## Effective hole mass and volume per atom in crystals that contain hafnium, calculated values

r2SCAN calculations in VASP 6.6.1 supply the effective hole mass and volume per atom for the 7 crystals that contain hafnium of this table.

| crystal | structure | hole mass (mₑ) | volume per atom (Å³) |
|---|---|---|---|
| HfGe2N4 | spinel | 0.88 | 11.1 |
| Hf2Al2O7 | C2/m | 1.64 | 12.2 |
| HfCdO3 | C2/m | 1.57 | 13.6 |
| KYHf2O6 | Amm2 | 1.57 | 13.6 |
| ZrHfPb2O6 | R3m | 0.85 | 14.5 |
| Hf2SeN2 | P-3m1 | 0.41 | 14.9 |
| ZrHfSe4 | Pc | 0.31 | 23.1 |

At 23.1 Å³, the volume per atom of ZrHfSe4 is the largest in the table. That of HfGe2N4, at 11.1 Å³, is the smallest. As a rule, the volume per atom is smaller where the effective hole mass is larger, with some exceptions. Compared with HfGe2N4, HfCdO3 has the larger effective hole mass (1.57 mₑ against 0.88 mₑ) and still the larger volume per atom (13.6 Å³ against 11.1 Å³).